The following table contains calculated values of the volume per atom, density and density of states near the Fermi level for 7 crystals of two elements. The calculations were carried out in SIESTA with LDA.

| crystal | structure | volume per atom (Å³) | density (g/cm³) | DOS within 0.2 eV of the Fermi level (states/eV per atom) |
|---|---|---|---|---|
| Nb3W5 | Im-3m | 16.0 | 15.534 | 0.430 |
| Ag3Au | Cu3Au type | 16.3 | 13.238 | 0.296 |
| NiRh2 | P-3m1 | 12.4 | 11.855 | 1.638 |
| ReB3 | R-3m | 8.8 | 10.276 | 0.331 |
| CuSn | P6/mmm | 18.2 | 8.323 | 0.381 |
| TaS2 | R-3m | 18.4 | 7.384 | 0.468 |
| CaAl2 | cubic Laves | 20.1 | 2.589 | 0.455 |

As a rule, the crystals with the higher density are those with the smaller volume per atom. This does not hold for Nb3W5 and ReB3. The density of Nb3W5 is higher (15.534 g/cm³ against 10.276 g/cm³), but its volume per atom is larger (16.0 Å³ against 8.8 Å³). Despite its larger volume per atom, Nb3W5 is denser than ReB3. The atoms of Nb3W5 are heavier on average (150 u against 55 u), and because density equals mean atomic mass over volume per atom, this accounts for the difference. In this set, the volume per atom is largest for CaAl2 and smallest for ReB3, with values of 20.1 Å³ and 8.8 Å³.